**Band gap and maximum zone-centre phonon frequency without LO shift of crystals of two elements**

The table lists the band gap and maximum zone-centre phonon frequency without LO shift of 11 crystals of two elements, calculated with PBEsol+D3(BJ) in Quantum ESPRESSO 7.5.

| crystal | band gap (eV) | max. phonon at Γ, no LO shift (cm⁻¹) |
|---|---|---|
| NaBr (rock salt) | 4.2 | 159 |
| CuI (zinc blende) | 1.3 | 162 |
| GaN (rock salt) | 0.7 | 267 |
| AlN (wurtzite) | 4.2 | 730 |
| BP (zinc blende) | 1.1 | 828 |
| BN (wurtzite) | 4.9 | 1124 |
| RbF (rock salt) | 5.8 | 166 |
| CdF2 (fluorite) | 3.0 | 315 |
| AlP (zinc blende) | 1.4 | 448 |
| MgO (rock salt) | 4.9 | 413 |
| SiC (zinc blende) | 1.2 | 804 |

Range of the band gap: from 0.7 eV for GaN to 5.8 eV for RbF. Sorting by maximum zone-centre phonon frequency without LO shift gives no clear order in the band gap. NaBr and CuI: maximum zone-centre phonon frequency without LO shift 159 cm⁻¹ and 162 cm⁻¹, band gap 4.2 eV and 1.3 eV. Almost equal in the one, clearly apart in the other.